Oxygen vacancies: outward shift of the neighbours and maximum shift of a host atom

We consider 10 oxygen vacancies. Their outward shift of the neighbours and maximum shift of a host atom were calculated with SevenNet 0.13.0 at the SevenNet-l3i5 level and are listed below.

```
crystal	crystal structure	defect	mean outward shift of neighbours (Å)	max. shift of a host atom (Å)
Ti3MnO8	P6_3mc	O vacancy (site 2 of 4), cell of 23 atoms	0.2	0.30
TaNO	P2_1/c	O vacancy, cell of 23 atoms	0.1	0.17
SrWO4	I4_1/a	O vacancy, cell of 23 atoms	0.1	0.28
MgZnCd2O4	P3m1	O vacancy (next to 1 Cd and 3 Mg), cell of 31 atoms	0.0	0.46
AlInO3	R32	O vacancy (4-fold site), cell of 39 atoms	-0.1	0.40
LiCuO	C2/m	O vacancy (next to 3 Cu and 1 Li), cell of 23 atoms	-0.2	0.63
ZnO	zinc blende	O vacancy, cell of 31 atoms	-0.2	0.20
Si2SnO6	C2	O vacancy (site 2 of 3), cell of 35 atoms	-0.3	0.67
CuAsH2O4	Pna2_1	O vacancy (site 1 of 4), cell of 31 atoms	-0.3	0.84
SiO2	Pna2_1	O vacancy (site 2 of 2), cell of 23 atoms	-0.3	0.57
```

On the whole, the crystals with the larger maximum shift of a host atom are those with the smaller outward shift of the neighbours. An exception is the O vacancy in MgZnCd2O4. Its maximum shift of a host atom of 0.46 Å exceeds the 0.20 Å of the O vacancy in ZnO, but its outward shift of the neighbours, 0.0 Å, is larger than that of the O vacancy in ZnO, -0.2 Å.